So we have 10 crystals of space group R-3c that contain oxygen. For each, the table shows the effective hole mass, lattice parameter c, maximum zone-centre phonon frequency without LO shift and minimum optical phonon frequency, calculated with r2SCAN. The code was the unnamed code.

```json
[
  {"crystal": "LaLuO3", "hole mass (mₑ)": 0.973, "c (Å)": 14.37, "max. phonon at Γ, no LO shift (cm⁻¹)": 662.81, "min. optical phonon at Γ (cm⁻¹)": -105.6},
  {"crystal": "Rh2O3", "hole mass (mₑ)": 2.498, "c (Å)": 13.88, "max. phonon at Γ, no LO shift (cm⁻¹)": 626.86, "min. optical phonon at Γ (cm⁻¹)": 200.0},
  {"crystal": "Lu2O3", "hole mass (mₑ)": 1.461, "c (Å)": 14.85, "max. phonon at Γ, no LO shift (cm⁻¹)": 614.76, "min. optical phonon at Γ (cm⁻¹)": 112.4},
  {"crystal": "LuGaO3", "hole mass (mₑ)": 1.430, "c (Å)": 12.79, "max. phonon at Γ, no LO shift (cm⁻¹)": 730.55, "min. optical phonon at Γ (cm⁻¹)": -137.6},
  {"crystal": "LuScO3", "hole mass (mₑ)": 0.875, "c (Å)": 14.51, "max. phonon at Γ, no LO shift (cm⁻¹)": 627.69, "min. optical phonon at Γ (cm⁻¹)": -252.9},
  {"crystal": "AlInO3", "hole mass (mₑ)": 5.658, "c (Å)": 12.84, "max. phonon at Γ, no LO shift (cm⁻¹)": 723.91, "min. optical phonon at Γ (cm⁻¹)": -145.1},
  {"crystal": "LaAlO3", "hole mass (mₑ)": 1.636, "c (Å)": 13.11, "max. phonon at Γ, no LO shift (cm⁻¹)": 767.22, "min. optical phonon at Γ (cm⁻¹)": 32.1},
  {"crystal": "LuYO3", "hole mass (mₑ)": 0.927, "c (Å)": 14.23, "max. phonon at Γ, no LO shift (cm⁻¹)": 662.12, "min. optical phonon at Γ (cm⁻¹)": -196.3},
  {"crystal": "ScAlO3", "hole mass (mₑ)": 0.933, "c (Å)": 12.45, "max. phonon at Γ, no LO shift (cm⁻¹)": 771.24, "min. optical phonon at Γ (cm⁻¹)": -202.8},
  {"crystal": "ZnCO3", "hole mass (mₑ)": 1.680, "c (Å)": 14.96, "max. phonon at Γ, no LO shift (cm⁻¹)": 1416.78, "min. optical phonon at Γ (cm⁻¹)": 153.7}
]
```

Put the effective hole mass next to the minimum optical phonon frequency. Mostly, when one goes up, so does the other. But look at AlInO3 and Lu2O3. AlInO3 has the larger effective hole mass, 5.658 mₑ against 1.461 mₑ. Yet its minimum optical phonon frequency is lower: −145.1 cm⁻¹ against 112.4 cm⁻¹. The effective hole mass runs from 0.875 mₑ for LuScO3 up to 5.658 mₑ for AlInO3. Mean effective hole mass: 1.133 mₑ for the 5 crystals that contain lutetium, 2.481 mₑ for the others. The table lists phonon frequencies. A negative number in it is really an imaginary frequency. And an imaginary frequency means the structure isn't stable in this form.